Results for crystals of space group P-43m that contain nitrogen: density, bulk modulus, transverse speed of sound and estimated Vickers hardness

The following table contains calculated values of the density, bulk modulus, transverse speed of sound and estimated Vickers hardness for 13 crystals of space group P-43m that contain nitrogen. The calculations were performed in VASP with r2SCAN.

\begin{tabular}{lrrrr}
\hline
crystal & density (g/cm³) & bulk modulus (GPa) & transverse speed of sound (km/s) & estimated Vickers hardness (GPa) \\
\hline
In4As3N & 5.86 & 70 & 2.2 & 4.4 \\
In4AsN3 & 6.50 & 108 & 2.5 & 6.2 \\
In4PN3 & 6.18 & 113 & 2.7 & 6.8 \\
Ga4PN3 & 5.45 & 155 & 4.1 & 13.9 \\
AlIn3N4 & 6.27 & 156 & 3.3 & 10.4 \\
Al4PN3 & 2.99 & 163 & 5.7 & 14.7 \\
Al3InN4 & 4.52 & 191 & 4.8 & 15.9 \\
B4P3N & 3.08 & 196 & 8.0 & 29.5 \\
Ga3AlN4 & 5.43 & 201 & 4.6 & 17.4 \\
GaAl3N4 & 4.03 & 206 & 5.6 & 18.8 \\
Ga3BN4 & 5.83 & 231 & 5.0 & 22.2 \\
InB3N4 & 5.23 & 280 & 5.3 & 22.2 \\
B4PN3 & 3.29 & 292 & 9.2 & 41.7 \\
\hline
\end{tabular}

In general, crystals with a higher density have a lower transverse speed of sound, although the relation is not strict. One exception is AlIn3N4, compared with In4As3N. Although the density of AlIn3N4 is higher (6.27 g/cm³ against 5.86 g/cm³), its transverse speed of sound (3.3 km/s) is higher than that of In4As3N (2.2 km/s). The density ranges from 2.99 g/cm³ for Al4PN3 to 6.50 g/cm³ for In4AsN3. For the 6 crystals in the table that contain indium, the mean density amounts to 5.76 g/cm³. The remaining crystals average 4.30 g/cm³.